For 13 films that contain oxygen I have computed the work function and density of states near the Fermi level with PBEsol+U, using VASP 6.6.1. The results are collected in the table below. Before these calculations, I relaxed the structures with a different method, PBEsol.

| crystal | crystal structure | film | work function (eV) | DOS within 0.2 eV of the Fermi level (states/eV per atom) |
|---|---|---|---|---|
| VO2(100) | – | 9 Å, O at the surface | 5.9 | 0.247 |
| TiNbO4(100) | – | 10 Å, O at the surface | 4.8 | 0.314 |
| Ti3Nb3Se2O10(100) | – | 10 Å, Se at the surface | 5.1 | 0.323 |
| NbVO4(010) | Pmma | 7.8 Å | 4.3 | 0.325 |
| Ti3Nb3S2O10(100) | – | 10 Å, S at the surface | 5.3 | 0.344 |
| Ti2CO(11-20) | R-3m | 9.0 Å | 3.3 | 0.345 |
| WMoO4(010) | Cmmm | 14.0 Å | 5.2 | 0.355 |
| Sr2CrO4(001) | I4/mmm | 18.8 Å | 3.4 | 0.441 |
| TiIrO4(010) | Cmmm | 12.9 Å | 5.8 | 0.485 |
| V2O3(0001) | R-3c | 4.7 Å | 2.9 | 0.514 |
| TiRuO4(100) | Cmmm | 9.7 Å | 5.8 | 0.523 |
| TiIr2WO8(010) | Immm | 9.7 Å | 5.5 | 0.680 |
| TiO(11-20) | WC type | 8.4 Å | 4.0 | 0.692 |

The work function ranges from 2.9 eV for V2O3(0001) to 5.9 eV for VO2(100). The work function gives little indication of the density of states near the Fermi level here. The two do not appear to be related in any clear way. I find VO2(100) and TiIrO4(010) almost equal in work function (5.9 eV and 5.8 eV), yet far apart in density of states near the Fermi level (0.247 states/eV per atom and 0.485 states/eV per atom).